Here are 15 films with (11-20) faces that contain nitrogen together with their density of states near the Fermi level and work function. These values are calculated, not measured: the method is r2SCAN, and the program is the unnamed code. All crystal structures were first relaxed with PBEsol, and the calculations were then done on those structures.

| crystal | crystal structure | film | DOS within 0.2 eV of the Fermi level (states/eV per atom) | work function (eV) |
|---|---|---|---|---|
| Ta2W2CN3(11-20) | P3m1 | 7.3 Å | 0.40 | 4.72 |
| HfWN2(11-20) | P-6m2 | 8.8 Å | 0.46 | 4.33 |
| MgMnMo2N4(11-20) | P-3m1 | 5.7 Å | 0.39 | 4.14 |
| ZrNbN2(11-20) | P-6m2 | 9.1 Å | 0.49 | 3.91 |
| Ti4C3N(11-20) | R-3m | 7.6 Å | 0.30 | 3.86 |
| VMoN2(11-20) | P-6m2 | 5.6 Å | 0.59 | 3.82 |
| TiTaCN(11-20) | R3m | 6.1 Å | 0.39 | 3.79 |
| HfNbCN(11-20) | R3m | 6.3 Å | 0.40 | 3.51 |
| Ti2VCN2(11-20) | P3m1 | 8.9 Å | 0.39 | 3.44 |
| Ti3NbCN3(11-20) | R3m | 6.0 Å | 0.46 | 3.42 |
| ZrHfCN(11-20) | R3m | 4.9 Å | 0.33 | 3.29 |
| ZrTiNbN3(11-20) | P3m1 | 4.6 Å | 0.59 | 3.27 |
| Zr2CN(11-20) | R-3m | 4.9 Å | 0.35 | 3.24 |
| Zr2Hf2CN3(11-20) | R3m | 4.8 Å | 0.51 | 3.23 |
| HfVN2(11-20) | P-6m2 | 7.1 Å | 0.57 | 2.74 |

Zr2CN(11-20) and Zr2Hf2CN3(11-20) have almost equal work function, 3.24 eV and 3.23 eV. Their density of states near the Fermi level, however, is quite different, 0.35 states/eV per atom for Zr2CN(11-20) and 0.51 states/eV per atom for Zr2Hf2CN3(11-20). Plotting density of states near the Fermi level against work function for this table would show a scatter without a clear trend. Splitting the table helps here. The 9 crystals that contain carbon average 0.39 states/eV per atom in density of states near the Fermi level, while the rest average 0.52 states/eV per atom.